# Computed lattice parameter a and density for crystals of space group P-62m that contain silicon

For this sheet I ran PBEsol calculations in GPAW on 7 crystals of space group P-62m that contain silicon. The table gives the resulting lattice parameter a and density.

| crystal | a (Å) | density (g/cm³) |
|---|---|---|
| YGaSi | 7.05 | 5.386 |
| YAgSi | 6.94 | 6.460 |
| LiYSi | 6.94 | 3.521 |
| TiWSi | 6.88 | 9.717 |
| Pd2Si | 6.49 | 9.573 |
| Ti3Ir3Si2Ge | 6.27 | 10.730 |
| NiIrSi | 5.85 | 12.766 |

- The lattice parameter a is largest for YGaSi, with 7.05 Å, and smallest for NiIrSi, with 5.85 Å.
- The density and the lattice parameter a tend to move in opposite directions: where the density is higher, the lattice parameter a is mostly smaller.
- Not every pair follows this. For YGaSi the density is 5.386 g/cm³ and for LiYSi it is 3.521 g/cm³, so YGaSi has the higher density, yet the lattice parameter a of YGaSi, 7.05 Å, is larger than that of LiYSi, 6.94 Å.